The maximum atomic spin moment and gap between filled and empty levels of point defects in crystals that contain tungsten

Using PBE calculations run in SIESTA 5.4.2, the maximum atomic spin moment and gap between filled and empty levels were determined for 6 point defects in crystals that contain tungsten. The results are shown below. The crystal structures were not relaxed with the method used for the properties but, in a preceding step, with PBEsol.

| crystal | crystal structure | defect | max. spin moment of an atom (μB) | gap between filled and empty levels (eV) |
|---|---|---|---|---|
| ZnWO4 | P2/c | F interstitial, cell of 25 atoms | 0.630 | 1.065 |
| WO3 | P2_1/c | 4.17% N | 0.625 | 0.215 |
| W3MoO12 | P4 | H interstitial, cell of 33 atoms | 0.713 | 0.194 |
| WMoO6 | P4mm | 4.17% N | 0.572 | 0.000 |
| Ba2CaWO6 | I4/m | Ca vacancy, cell of 39 atoms | 0.117 | 0.000 |
| Li2ZrWO6 | R3 | Li vacancy (6-fold site), cell of 39 atoms | 0.111 | 0.000 |

On the whole, the maximum atomic spin moment follows the gap between filled and empty levels, with crystals of larger gap between filled and empty levels mostly showing a larger maximum atomic spin moment. The trend does not hold for every pair. For the F interstitial in ZnWO4 the gap between filled and empty levels is 1.065 eV, larger than the 0.194 eV of the H interstitial in W3MoO12, but the maximum atomic spin moment of the F interstitial in ZnWO4 is 0.630 μB, which is smaller than the 0.713 μB found for the H interstitial in W3MoO12.